## Density of states near the Fermi level and Fermi velocity of crystals of the Cu3Au type

The numbers below are calculated, not measured. They give density of states near the Fermi level and Fermi velocity for 10 crystals of the Cu3Au type, from PBEsol runs in FLEUR. The mean atomic mass only depends on the formula. It isn't one of the calculated values.

<table>
<tr><th>crystal</th><th>mean atomic mass (u)</th><th>DOS within 0.2 eV of the Fermi level (states/eV per atom)</th><th>mean Fermi velocity (×10⁵ m/s)</th></tr>
<tr><td>TaIr3</td><td>189.4</td><td>0.357</td><td>6.20</td></tr>
<tr><td>LaHg3</td><td>185.2</td><td>1.115</td><td>3.83</td></tr>
<tr><td>YPt3</td><td>168.5</td><td>0.683</td><td>4.07</td></tr>
<tr><td>CrIr3</td><td>157.2</td><td>0.713</td><td>5.65</td></tr>
<tr><td>InAg3</td><td>109.6</td><td>0.295</td><td>12.21</td></tr>
<tr><td>MgIn3</td><td>92.2</td><td>0.387</td><td>12.69</td></tr>
<tr><td>ZnGa3</td><td>68.6</td><td>0.317</td><td>15.45</td></tr>
<tr><td>MgGa3</td><td>58.4</td><td>0.354</td><td>12.20</td></tr>
<tr><td>Mg3Cd</td><td>46.3</td><td>0.406</td><td>10.35</td></tr>
<tr><td>Sc3Al</td><td>40.5</td><td>1.364</td><td>2.37</td></tr>
</table>

For Fermi velocity, ZnGa3 is at the top with 15.45 ×10⁵ m/s. Sc3Al is at the bottom with 2.37 ×10⁵ m/s. There is a rough inverse trend. A higher density of states near the Fermi level mostly comes with a lower Fermi velocity. It doesn't hold for every pair. MgIn3 has a density of states near the Fermi level of 0.387 states/eV per atom and MgGa3 one of 0.354 states/eV per atom. Still, the Fermi velocity of MgIn3 (12.69 ×10⁵ m/s) is higher than that of MgGa3 (12.20 ×10⁵ m/s). The density of states near the Fermi level is almost equal for TaIr3 (0.357 states/eV per atom) and MgGa3 (0.354 states/eV per atom). The Fermi velocity is not. It is 6.20 ×10⁵ m/s for TaIr3 and 12.20 ×10⁵ m/s for MgGa3.